# Table of maximum shift of a host atom and outward shift of the neighbours for point defects in crystals that contain germanium

The following table gives maximum shift of a host atom and outward shift of the neighbours for 13 point defects in crystals that contain germanium, as calculated by SevenNet 0.13.0 at the SevenNet-0 level.

| crystal | crystal structure | defect | max. shift of a host atom (Å) | mean outward shift of neighbours (Å) |
|---|---|---|---|---|
| Si5Ge6Sn | P3m1 | Ge vacancy (site 1 of 6), cell of 35 atoms | 2.239 | −0.651 |
| Si3Ge4 | R3m | Ge vacancy (site 6 of 8), cell of 41 atoms | 0.323 | −0.307 |
| Ge | P6_3/mmc | Ge vacancy (site 2 of 2), −3% biaxial strain in the (0001) plane, cell of 31 atoms | 0.307 | −0.306 |
| Si4Ge | R3m | Ge vacancy (site 1 of 2), cell of 29 atoms | 0.292 | −0.280 |
| Mg2GeO4 | Imma | O vacancy (site 4 of 4), cell of 27 atoms | 0.198 | −0.195 |
| Ge2SiN4 | P2_1/m | N vacancy (site 2 of 4), cell of 27 atoms | 0.348 | −0.111 |
| Ni8Si3Ge | Pm | Si vacancy (site 3 of 3), cell of 23 atoms | 0.160 | −0.005 |
| W2MoSi5Ge | Cm | Si-on-W antisite (next to 1 Ge and 9 Si), cell of 27 atoms | 0.060 | 0.026 |
| Si3Ge2SnC2 | P3m1 | C vacancy (next to 3 Si and 1 Sn), cell of 31 atoms | 0.429 | 0.106 |
| ZrHfGe2O8 | I-4 | Ge vacancy (site 1 of 2), cell of 23 atoms | 0.209 | 0.191 |
| Zr3GeO8 | I-42m | Zr vacancy (4-fold site), cell of 23 atoms | 0.354 | 0.226 |
| Si2GeSn3N8 | Pm | Sn-on-Si antisite (site 2 of 2), cell of 28 atoms | 0.323 | 0.238 |
| Si2Ge3C | P3m1 | Ge-on-C antisite, cell of 54 atoms | 0.351 | 0.312 |

Outward shift of the neighbours: maximum 0.312 Å for the Ge-on-C antisite in Si2Ge3C, minimum −0.651 Å for the Ge vacancy in Si5Ge6Sn. Outward shift of the neighbours and maximum shift of a host atom show no clear relation in this table.